The table lists the band gaps of 6 crystals of space group I-4m2, which we calculate with PBEsol in PySCF. The structures come from a prior relaxation with PBE. The mean atomic mass is fixed by the formula and needs no calculation.

```
crystal,mean atomic mass (u),band gap (eV)
Si2Ge,43,0.442
Al3SbAs2,59,1.047
AlGa2SbP2,58,0.349
HfSi2SnO8,40,2.415
ZrHfSi2O8,38,4.527
HfTiSi2O8,34,2.431
```

ZrHfSi2O8 has the largest band gap in the table (4.527 eV), and AlGa2SbP2 has the smallest band gap (0.349 eV). Crystals with a higher mean atomic mass tend to have a smaller band gap, although the trend is not strict. Compared with Si2Ge, Al3SbAs2 has a higher mean atomic mass (59 u against 43 u) but a larger band gap (1.047 eV against 0.442 eV), contrary to the trend.